The table below lists the densities of states near the Fermi level of 19 crystals of three elements, calculated with AM05 in VASP. The structures used were not relaxed with the present method but had been relaxed earlier with PBEsol. Unlike the other columns, the mean atomic mass is taken from the formula rather than from the calculations.

```
crystal	DOS within 0.2 eV of the Fermi level (states/eV per atom)	mean atomic mass (u)
Ni2OsSi (Heusler)	1.066	83.9
ZrFe2Si2 (I4/mmm)	0.812	51.8
Ni3Cu3Sn2 (Pm)	0.478	75.5
Zr2SiGe (Pmn2_1)	0.244	70.8
TiMo2N (P6_3/mmc)	0.679	63.4
Ti2SiGe (Pmc2_1)	0.288	49.1
MnFe2Co2 (Fmm2)	1.359	56.9
ZrTiSi2 (Pmn2_1)	0.295	48.8
MgCuAg (Imma)	0.390	65.2
AlMo2B2 (Cmmm)	0.390	48.1
HfTiSi2 (P2_1/m)	0.276	70.6
Si2Ge3Pb (Imm2)	0.063	80.2
VMoN2 (Pnnm)	0.477	43.7
VMo2N (P6_3/mmc)	0.781	64.2
Ti3NiSi4 (Pm)	0.489	39.3
Zr3Ag3Hg2 (Pmm2)	0.615	124.8
Ti2MoN3 (P-3m1)	0.505	39.0
PdPtSi2 (Pmc2_1)	0.241	89.4
RbZrBr3 (P6_3/mmc)	0.476	83.3
```

No consistent tendency linking mean atomic mass to density of states near the Fermi level can be made out from these data. Averaged over the 3 crystals that contain germanium, the density of states near the Fermi level comes to 0.198 states/eV per atom, while the other crystals give a mean of 0.583 states/eV per atom.

The highest density of states near the Fermi level in the table is found for MnFe2Co2 (1.359 states/eV per atom), and the lowest density of states near the Fermi level for Si2Ge3Pb (0.063 states/eV per atom). Ni2OsSi and RbZrBr3 have almost the same mean atomic mass (83.9 u and 83.3 u), but clearly differ in density of states near the Fermi level (1.066 states/eV per atom and 0.476 states/eV per atom).